Calculated density of states near the Fermi level and Fermi velocity of crystals that contain palladium

The density of states near the Fermi level and Fermi velocity reported here for 12 crystals that contain palladium are calculated values. They were obtained with VASP 6.6.1, using r2SCAN. The structures used here were obtained from a previous relaxation with PBEsol. The mean atomic mass depends only on the chemical formula and is therefore not a result of the calculations.

| crystal | structure | DOS within 0.2 eV of the Fermi level (states/eV per atom) | mean atomic mass (u) | mean Fermi velocity (×10⁵ m/s) |
|---|---|---|---|---|
| CuAgPdSn | F-43m | 0.30 | 99.1 | 11.3 |
| PdSe | rock salt | 0.54 | 92.7 | 9.8 |
| AgPd2Ge | Heusler | 0.41 | 98.3 | 8.1 |
| LiPd2Ge | Heusler | 0.42 | 73.1 | 7.7 |
| PdSnSb2 | R3m | 0.39 | 117.2 | 7.4 |
| AuPd2Ge | Heusler | 0.53 | 120.6 | 7.0 |
| MnFePdPt | Pmm2 | 0.53 | 103.1 | 5.0 |
| YPd3 | Cu3Au type | 0.46 | 102.0 | 4.7 |
| FeCoNiPd | P2/m | 0.69 | 70.0 | 3.9 |
| FeCoPd | P3m1 | 0.95 | 73.7 | 2.9 |
| PdGeO2 | R-3m | 0.59 | 52.8 | 2.5 |
| AuPd3 | Pmm2 | 1.59 | 129.1 | 2.2 |

The Fermi velocity is highest for CuAgPdSn (11.3 ×10⁵ m/s) and lowest for AuPd3 (2.2 ×10⁵ m/s). In general, a higher density of states near the Fermi level is accompanied by a lower Fermi velocity. This trend is not followed by PdSe and PdSnSb2. For PdSe, the density of states near the Fermi level is 0.54 states/eV per atom and the Fermi velocity is 9.8 ×10⁵ m/s, while for PdSnSb2 they are 0.39 states/eV per atom and 7.4 ×10⁵ m/s. Thus the density of states near the Fermi level of PdSe is higher, but its Fermi velocity is higher. A mean Fermi velocity of 3.9 ×10⁵ m/s is obtained for the 3 crystals that contain iron, compared with 6.7 ×10⁵ m/s for the rest. The density of states near the Fermi level of PdSe is 0.54 states/eV per atom, close to the 0.53 states/eV per atom of MnFePdPt, whereas the Fermi velocity is 9.8 ×10⁵ m/s for PdSe and 5.0 ×10⁵ m/s for MnFePdPt.